**Computed in-plane Young's modulus and band gap of selected single layers**

Calculations with PBE in CP2K 2026.2 provide the in-plane Young's modulus and band gap of the 7 single layers compiled below.

```
crystal,in-plane Young's modulus (N/m),band gap (eV)
TaMoTe4,66.20,0.000
TiCl2,47.12,0.000
SnTe2,30.40,0.000
SnBiSbSe4,84.30,0.571
WMoTe3S,91.81,1.090
Si5C3,126.64,1.431
GeSnC2,116.13,1.734
```

The data show a tendency for the in-plane Young's modulus to be higher in crystals whose band gap is larger. Comparing GeSnC2 with Si5C3 gives a counterexample. The band gap of GeSnC2 (1.734 eV) exceeds that of Si5C3 (1.431 eV), while the in-plane Young's modulus of GeSnC2 (116.13 N/m) is lower than that of Si5C3 (126.64 N/m).